For 18 crystals that contain tungsten, the table gives the density and mean nearest-neighbour distance. These are calculated values, obtained with EAM in LAMMPS. The mean atomic mass column is derived from the formula and is not a computed property.

```
crystal      structure  density (g/cm³)  mean nearest-neighbour distance (Å)  mean atomic mass (u)
ZrW2       cubic Laves            13.72                                2.853                   153
Au5W3            Im-3m            18.66                                2.811                   192
Pd4W              I4/m            13.02                                2.784                   122
TaW               Cmme            18.02                                2.760                   182
TaW3Mo2           Amm2            15.88                                2.744                   154
AgW2         CdI2 type            15.51                                2.744                   159
TaW5              Cmmm            18.87                                2.744                   183
WMo           I4_1/amd            14.66                                2.741                   140
TaWMo2            Cmm2            14.27                                2.738                   139
W4Mo              R-3m            17.38                                2.736                   166
W3Mo5             C2/m            13.55                                2.734                   129
WMo2            I4/mmm            13.16                                2.734                   125
TaW2Mo3             Pm            14.42                                2.731                   139
WMo3              Pmma            12.43                                2.729                   118
W2Mo5             C2/m            12.75                                2.728                   121
WMo5              C2/m            11.69                                2.726                   111
FeW          CsCl type            14.72                                2.599                   120
Ti2TaCo8W          R3m             9.93                                2.527                    78
```

As a rough rule in this set, the larger the mean nearest-neighbour distance, the higher the mean atomic mass, with some pairs breaking the pattern. Pd4W runs against this trend. Its mean nearest-neighbour distance is larger than that of W4Mo (2.784 Å against 2.736 Å), yet its mean atomic mass is lower (122 u against 166 u). Although the mean nearest-neighbour distance of TaW5 (2.744 Å) nearly matches that of W3Mo5 (2.734 Å), the mean atomic mass of TaW5 is 183 u, well away from the 129 u of W3Mo5.